This brief covers 13 point defects in crystals that contain selenium. The distance to the site's neighbours and change in volume per atom in the table come from my r2SCAN+rVV10 calculations in the unnamed plane-wave code.

| crystal | crystal structure | defect | mean distance to neighbours (Å) | change in volume (%) |
|---|---|---|---|---|
| W2SeS3 | P3m1 | Fe-doped, +1% biaxial strain in the (0001) plane, cell of 24 atoms | 2.382 | -0.635 |
| Ga2In2TeSe3 | Cm | P-doped, +1% biaxial strain in the (100) plane, cell of 32 atoms | 2.434 | -1.672 |
| HfSe2 | CdI2 type | Ni-doped, cell of 54 atoms | 2.474 | -0.940 |
| GaCuSe2 | I-42d | Ru-doped, cell of 40 atoms | 2.478 | 0.804 |
| PtSe2 | CdI2 type | Ir-doped, cell of 54 atoms | 2.490 | -1.586 |
| InSe | P-6m2 | Mo-doped, cell of 32 atoms | 2.556 | -0.343 |
| CdSe | Cmc2_1 | 25% As, −0.8% biaxial strain in the (11-20) plane | 2.591 | -1.545 |
| Zn3Hg2Se5 | R3m | Cd-doped, cell of 30 atoms | 2.637 | 1.560 |
| Mo4Te4Se3S | P3m1 | Fe-doped, cell of 48 atoms | 2.650 | -0.201 |
| GeSb2Te2Se2 | R3m | 5.56% As | 2.742 | -0.338 |
| Zn2GaAgSe4 | I-42m | Pb-doped, cell of 32 atoms | 2.761 | 2.896 |
| SnSb2Te2Se2 | R3m | 12.5% Pb | 2.960 | -0.178 |
| Ge2Sn4Te3Se3 | Pm | Sb-doped, cell of 24 atoms | 3.074 | 1.360 |

On the whole, the change in volume per atom follows the distance to the site's neighbours: a larger distance to the site's neighbours mostly comes with a larger change in volume per atom. I note an exception in Ir-doped PtSe2 and Fe-doped W2SeS3. The distance to the site's neighbours is 2.490 Å for Ir-doped PtSe2 and 2.382 Å for Fe-doped W2SeS3, and the change in volume per atom is -1.586 % and -0.635 %, so the change in volume per atom of Ir-doped PtSe2 is smaller. I find the largest change in volume per atom for Pb-doped Zn2GaAgSe4 (2.896 %) and the smallest for P-doped Ga2In2TeSe3 (-1.672 %).